Table of mean nearest-neighbour distance and density for crystals of space group Cm that contain germanium

For 12 crystals of space group Cm that contain germanium, the table reports the mean nearest-neighbour distance and density as calculated with SevenNet-l3i5 in SevenNet. The formula gives the mean atomic mass directly. It is not an outcome of the calculations.

| crystal | mean nearest-neighbour distance (Å) | mean atomic mass (u) | density (g/cm³) |
|---|---|---|---|
| Si9Ge | 2.373 | 32.54 | 2.61 |
| BaAg2GeSe3S | 2.531 | 86.83 | 5.34 |
| Si2GePb5 | 2.783 | 145.60 | 6.91 |
| Si3Ge3Sn2 | 2.455 | 67.45 | 4.48 |
| Ge9Sn2C | 2.346 | 75.26 | 5.36 |
| SiGe9Sn2 | 2.490 | 76.60 | 5.06 |
| Si7Ge3Pb2 | 2.486 | 69.07 | 4.79 |
| NbWSi2Ge2 | 2.673 | 79.70 | 8.90 |
| Si2GeSn5 | 2.649 | 90.29 | 5.01 |
| Si6GeC | 2.156 | 31.64 | 2.85 |
| NbMoSi2Ge2 | 2.676 | 65.05 | 7.23 |
| WSiGe | 2.660 | 94.85 | 10.86 |

- No crystal here exceeds WSiGe in density (10.86 g/cm³), and none falls below Si9Ge (2.61 g/cm³).
- The table shows a tendency for the density to be higher when the mean nearest-neighbour distance is larger.
- Against the trend, the density of Si2GePb5 is lower than that of WSiGe, 6.91 g/cm³ against 10.86 g/cm³, although its mean nearest-neighbour distance is larger, 2.783 Å against 2.660 Å.

The calculations leave open whether all of these crystals can be made, and some of them exist only on paper.